## Calculated mean nearest-neighbour distance and surface energy across films that contain platinum

We computed mean nearest-neighbour distance and surface energy with r2SCAN in VASP for 10 films that contain platinum, and the table gives the results.

```
crystal         crystal structure    film  mean nearest-neighbour distance (Å)  surface energy (J/m²)
PdPt(110)                  P4/mmm  17.5 Å                               2.7450                    1.9
K2PtBr6(111)                Fm-3m  12.2 Å                               2.7131                    0.1
BaPtGe(001)                 P2_13  10.1 Å                               2.6416                    1.0
PtRu(11-20)               WC type   8.2 Å                               2.5787                    2.5
Cu5Pt(010)                   Cmmm  16.1 Å                               2.5433                    1.8
PtGe2(001)                   Pnnm   7.3 Å                               2.4596                    1.1
Al3NiPt(11-20)               P3m1   8.2 Å                               2.4492                    1.7
PdPtAs4(001)               P2_1/c  12.0 Å                               2.4364                    1.1
NiPtGe2(100)               Pmn2_1   5.4 Å                               2.3692                    1.4
Rb2PtC2(11-20)              P-3m1   8.2 Å                               2.0891                    0.4
```

At one end of the surface energy range we find PtRu(11-20) with 2.5 J/m², and at the other end K2PtBr6(111) with 0.1 J/m². Knowing the mean nearest-neighbour distance of a crystal here tells you little about its surface energy.